### Crystals of space group Pm that contain germanium: volume per atom, formation energy and density

For 9 crystals of space group Pm that contain germanium, we calculated the volume per atom, formation energy and density with PBEsol in VASP, and the results are gathered in the table below. We should keep in mind that the mean atomic mass comes from the formula alone, not from the calculations.

| crystal | mean atomic mass (u) | volume per atom (Å³) | formation energy (eV/atom) | density (g/cm³) |
|---|---|---|---|---|
| PdIr2RuGe4 | 110.31 | 15.218 | -0.3699 | 12.036 |
| Ni3Pt3Si2Ge | 98.90 | 12.995 | -0.5689 | 12.638 |
| CoPd2PtGe4 | 94.67 | 15.065 | -0.4527 | 10.435 |
| Ge4Te3S | 88.17 | 24.758 | -0.1161 | 5.914 |
| Ge11Sn5 | 87.03 | 26.370 | 0.0707 | 5.480 |
| NiPd3Si2Ge2 | 72.42 | 14.535 | -0.5284 | 8.274 |
| Ni5PtSi4Ge2 | 62.18 | 12.368 | -0.4505 | 8.348 |
| Ni8Si5Ge3 | 51.74 | 12.305 | -0.4983 | 6.983 |
| Mg2GeSnO6 | 33.59 | 11.343 | -2.0289 | 4.918 |

Crystals with a larger volume per atom mostly have a higher formation energy as well, although this is a tendency rather than a strict rule. Compare Ni3Pt3Si2Ge with Ni8Si5Ge3. Although the volume per atom of Ni3Pt3Si2Ge (12.995 Å³) is larger than that of Ni8Si5Ge3 (12.305 Å³), the formation energy of Ni3Pt3Si2Ge (-0.5689 eV/atom) is lower than that of Ni8Si5Ge3 (-0.4983 eV/atom). Ge11Sn5 has the highest formation energy of the table, 0.0707 eV/atom. At the other end is Mg2GeSnO6, with -2.0289 eV/atom.